We calculate the distance to the site's neighbours, change in volume per atom and substitution energy of 8 arsenic-doped crystals that contain silicon with PBE, running the unnamed code, and collect the results in this table.

| crystal | crystal structure | defect | mean distance to neighbours (Å) | change in volume (%) | substitution energy (eV) |
|---|---|---|---|---|---|
| TaW3Si8 | I4/mmm | As-doped, cell of 24 atoms | 2.685 | 0.82 | 0.88 |
| Si4GeSn3 | Cm | As-doped, cell of 32 atoms | 2.575 | 0.40 | 0.38 |
| VSi2 | P6_422 | As-doped, cell of 27 atoms | 2.615 | 0.83 | 0.65 |
| TiSi | Pnma | As-doped, cell of 32 atoms | 2.615 | 0.42 | 0.35 |
| Ni3Pd2Pt3Si4 | Pm | As-doped, cell of 24 atoms | 2.498 | 1.68 | 1.30 |
| Si5Sn | P3m1 | As-doped, cell of 24 atoms | 2.570 | 0.73 | 0.33 |
| PtSi | Pnma | As-doped, cell of 32 atoms | 2.716 | 1.12 | 1.13 |
| Co2NiSi6 | P-3m1 | As-doped, cell of 36 atoms | 2.352 | 1.00 | 0.96 |

The change in volume per atom ranges from 0.40 % for As-doped Si4GeSn3 to 1.68 % for As-doped Ni3Pd2Pt3Si4. The data show a tendency for the change in volume per atom to follow the substitution energy, so crystals with a higher substitution energy mostly show a larger change in volume per atom. As-doped Si4GeSn3 and As-doped Si5Sn run against this tendency: As-doped Si4GeSn3 has the higher substitution energy (0.38 eV against 0.33 eV), yet its change in volume per atom is smaller (0.40 % against 0.73 %). The defects are neutral, and their energies refer to atoms exchanged with the pure elements.